Worked example: work function and density of states near the Fermi level of films with (11-20) faces that contain carbon

The table lists the work function and density of states near the Fermi level of 13 films with (11-20) faces that contain carbon. All values were calculated with LDA in CP2K. Structure relaxation was done earlier, with PBEsol.

```
crystal              crystal structure                    film  work function (eV)  DOS within 0.2 eV of the Fermi level (states/eV per atom)
Zr2InC(11-20)                 P6_3/mmc                   5.0 Å                 3.8                                                      0.769
CrMo3C2N2(11-20)                 P-3m1                   4.2 Å                 4.5                                                      0.749
Ti3V10Cr2C10(11-20)                  –  7 Å, Cr at the surface                 4.2                                                      0.748
Ca2Y2As2C(11-20)                 P-6m2                   6.2 Å                 3.7                                                      0.691
TiV2C2(11-20)                        –  7 Å, Ti at the surface                 3.9                                                      0.686
CrMoCN(11-20)                     P3m1                   8.3 Å                 4.6                                                      0.510
Zr2CS(11-20)                  P6_3/mmc                   8.5 Å                 3.6                                                      0.472
GeSn3C2(11-20)                    P3m1                   5.6 Å                 4.7                                                      0.450
ZnAl3C3(11-20)                     R3m                   6.8 Å                 5.0                                                      0.424
Si3GeSnC3(11-20)                   R3m                   5.0 Å                 4.7                                                      0.289
Si3C(11-20)                        R3m                   8.2 Å                 4.8                                                      0.288
Si5Ge4C(11-20)                     R3m                   7.5 Å                 4.8                                                      0.252
Si4GeC(11-20)                     P3m1                   5.4 Å                 4.7                                                      0.192
```

As a rule, the density of states near the Fermi level is lower in the crystals whose work function is larger. The rule is not strict. Not every pair follows the trend. Take CrMo3C2N2(11-20) and Zr2CS(11-20), with a work function of 4.5 eV and 3.6 eV. The density of states near the Fermi level values are 0.749 states/eV per atom and 0.472 states/eV per atom. So the density of states near the Fermi level of CrMo3C2N2(11-20) is higher, against the trend. Take the 4 crystals that contain silicon. Their work function is 4.8 eV on average. The remaining crystals average 4.2 eV. Of all the crystals, ZnAl3C3(11-20) has the largest work function. It is 5.0 eV. At the other end stands Zr2CS(11-20), with 3.6 eV.